Computed distance to the site's neighbours and change in volume per atom of selected oxygen-doped crystals

The table lists the distance to the site's neighbours and change in volume per atom of 16 oxygen-doped crystals, calculated with PBEsol in Quantum ESPRESSO.

```
crystal  crystal structure                                                                defect  mean distance to neighbours (Å)  change in volume (%)
CaN2                I4/mmm                                             O-doped, cell of 24 atoms                             1.48                   1.8
Si2GeN4                 Cc                                             O-doped, cell of 28 atoms                             1.86                   1.2
LiF               wurtzite                                             O-doped, cell of 36 atoms                             1.95                   0.5
GaN               wurtzite  O-doped, −0.75% biaxial strain in the (0001) plane, cell of 36 atoms                             2.01                   0.7
GaAl3N4              Pm-3m                                             O-doped, cell of 32 atoms                             2.12                   1.8
TaNb5N6               Pmm2                                             O-doped, cell of 24 atoms                             2.24                   0.1
Sc4AlN5               R-3m                                             O-doped, cell of 40 atoms                             2.24                  −0.3
HfNbN2               P-6m2                                             O-doped, cell of 36 atoms                             2.26                   0.2
Zr3N2                 R-3c                                             O-doped, cell of 30 atoms                             2.29                  −0.1
HfTiN2              P4/mmm                                             O-doped, cell of 32 atoms                             2.31                   0.4
YSc2N3                P2/m                                             O-doped, cell of 24 atoms                             2.33                  −0.4
Y2Sc3N5               Immm                                             O-doped, cell of 30 atoms                             2.34                  −0.4
PbF2              fluorite                                             O-doped, cell of 24 atoms                             2.46                  −1.2
LaY2N3               P-3m1                                             O-doped, cell of 24 atoms                             2.53                  −0.8
BaCd2P2              P-3m1                                             O-doped, cell of 30 atoms                             2.68                  −1.3
BaSrBrN                R3m                                             O-doped, cell of 28 atoms                             2.70                  −1.4
```

The distance to the site's neighbours of O-doped BaSrBrN, 2.70 Å, is the maximum of the set. The minimum, 1.48 Å, belongs to O-doped CaN2. In most cases the change in volume per atom is smaller where the distance to the site's neighbours is larger. Compared with O-doped Sc4AlN5, O-doped HfTiN2 has a larger distance to the site's neighbours (2.31 Å against 2.24 Å), while its change in volume per atom is larger (0.4 % against −0.3 %). Another exception concerns O-doped GaAl3N4 and O-doped LiF. Although O-doped GaAl3N4 has the larger distance to the site's neighbours of the two (2.12 Å against 1.95 Å), the change in volume per atom of O-doped GaAl3N4 is larger (1.8 % against 0.5 %).